### A table of crystals of space group Cmm2 with their volume per atom and density

For 6 crystals of space group Cmm2, the volume per atom and density were calculated with PBE, using VASP, and are collected in the table that follows. The mean atomic mass is given for reference. It is determined by the formula rather than by the calculations.

| crystal | mean atomic mass (u) | volume per atom (Å³) | density (g/cm³) |
|---|---|---|---|
| RbCd2Br4 | 90 | 44.98 | 3.3 |
| Ga2SeS3 | 52 | 29.64 | 2.9 |
| Si7P | 28 | 19.92 | 2.4 |
| RbH3 | 22 | 14.68 | 2.5 |
| ZrH6 | 14 | 13.39 | 1.7 |
| Be2B3 | 10 | 8.50 | 2.0 |

Ordering the table by volume per atom gives precisely the same sequence of crystals as ordering it by mean atomic mass.